The values below are calculated, not measured. They give the densities of states near the Fermi level of 9 crystals of the NiAs type, from LDA runs in SIESTA 5.4.2. The structures used here come from an earlier relaxation with PBE. The mean atomic mass needs no calculation. The formula fixes it.

| crystal | DOS within 0.2 eV of the Fermi level (states/eV per atom) | mean atomic mass (u) |
|---|---|---|
| PtSb | 0.482 | 158 |
| PtSn | 0.403 | 157 |
| NbN | 0.213 | 53 |
| MnTe | 0.817 | 91 |
| FeSb | 1.053 | 89 |
| InTe | 0.359 | 121 |
| GaSe | 0.316 | 74 |
| AuSn | 0.332 | 158 |
| FeTe | 1.098 | 92 |

FeTe has the highest density of states near the Fermi level in the table, 1.098 states/eV per atom. NbN has the lowest, 0.213 states/eV per atom. In this table, the mean atomic mass and the density of states near the Fermi level show no clear relation.